# Crystals that contain beryllium: basal-plane lattice thermal conductivity at 300 K, Poisson's ratio and electronic permittivity

The values below are calculated, not measured. They give the basal-plane lattice thermal conductivity at 300 K, Poisson's ratio and electronic permittivity of 10 crystals that contain beryllium, from PBEsol runs in VASP.

| crystal | basal-plane lattice thermal conductivity at 300 K (W/(m K)) | Poisson's ratio | electronic relative permittivity |
|---|---|---|---|
| MgBeCdS3 (P3m1) | 7.34 | 0.36 | 5.18 |
| BeCdSeS (P3m1) | 14.03 | 0.32 | 6.24 |
| ZnBeS2 (I-42d) | 22.53 | 0.27 | 5.77 |
| ZnBeTeSe (P3m1) | 22.95 | 0.27 | 7.38 |
| Zn2BeS3 (R3m) | 23.23 | 0.29 | 5.81 |
| ZnBeSe2 (P-4m2) | 24.64 | 0.28 | 6.69 |
| ZnBeS2 (P6_3mc) | 31.69 | 0.28 | 5.69 |
| Be4Te3Se (P-4m2) | 49.27 | 0.23 | 7.26 |
| Be2SeS (I-42d) | 56.59 | 0.22 | 5.80 |
| BeTe (wurtzite) | 69.45 | 0.22 | 7.49 |

The basal-plane lattice thermal conductivity at 300 K and the Poisson's ratio tend to move in opposite ways. A higher basal-plane lattice thermal conductivity at 300 K usually comes with a lower Poisson's ratio. Compare Zn2BeS3 and ZnBeS2 (I-42d): basal-plane lattice thermal conductivity at 300 K 23.23 W/(m K) and 22.53 W/(m K), Poisson's ratio 0.29 and 0.27. Here the crystal with the higher basal-plane lattice thermal conductivity at 300 K has the higher Poisson's ratio, against the trend.